Crystals of three elements: density and mean nearest-neighbour distance

Below are calculated density and mean nearest-neighbour distance for 12 crystals of three elements. Method: r2SCAN, program: VASP.

| crystal | density (g/cm³) | mean nearest-neighbour distance (Å) |
|---|---|---|
| Al3Te2S (P-3m1) | 4.59 | 2.7685 |
| Ti3Cu2Ag (Pmmn) | 6.95 | 2.6155 |
| Ba2CuSe3 (P-6) | 4.04 | 2.6058 |
| NiPt3Si8 (Pm-3m) | 7.88 | 2.4019 |
| CsAgF3 (I4/mcm) | 5.66 | 2.3246 |
| Zr3CN2 (Immm) | 6.99 | 2.3046 |
| Ta6CN2 (P312) | 15.42 | 2.1635 |
| Ni20Sn3B6 (Fm-3m) | 8.93 | 2.1368 |
| Sr3Ga2O6 (I4/mmm) | 5.49 | 2.0791 |
| HfTiB4 (P6/mmm) | 8.11 | 2.0022 |
| Ag2MoO4 (spinel) | 6.21 | 1.9770 |
| Al3BN4 (P3m1) | 3.28 | 1.7590 |

Of all the crystals here, Al3BN4 has the smallest mean nearest-neighbour distance, 1.7590 Å, and Al3Te2S the largest, 2.7685 Å. There is no clear trend linking density to mean nearest-neighbour distance among these crystals. The mean nearest-neighbour distance hardly differs between Ta6CN2 (2.1635 Å) and Ni20Sn3B6 (2.1368 Å), yet the density does: 15.42 g/cm³ against 8.93 g/cm³.